**Results table: maximum gap near the Fermi level and maximum atomic spin moment of point defects in crystals that contain oxygen**

Calculated with AM05 in VASP, the maximum gap near the Fermi level and maximum atomic spin moment of 6 point defects in crystals that contain oxygen are collected in the table below. Before these calculations, all structures were relaxed using LDA.

| crystal | crystal structure | defect | max. gap near the Fermi level (eV) | max. spin moment of an atom (μB) |
|---|---|---|---|---|
| Ta2O5 | Cmmm | 10% N | 1.30 | 0.445 |
| BaSrTi2O6 | Cm | Ti vacancy (site 1 of 2), cell of 29 atoms | 1.71 | 0.634 |
| SrO | rock salt | P-doped, cell of 32 atoms | 1.96 | 0.297 |
| NaLiNb2O6 | R3 | Nb interstitial, cell of 41 atoms | 2.11 | 0.474 |
| Ba3TiO5 | I4/mcm | Ti vacancy, cell of 35 atoms | 3.00 | 0.534 |
| Al3GaO6 | R3 | Sn-doped, cell of 40 atoms | 3.60 | 0.338 |

Maximum atomic spin moment ranges from 0.297 μB for P-doped SrO up to 0.634 μB for the Ti vacancy in BaSrTi2O6. In this set, knowing the maximum atomic spin moment of a crystal says little about its maximum gap near the Fermi level.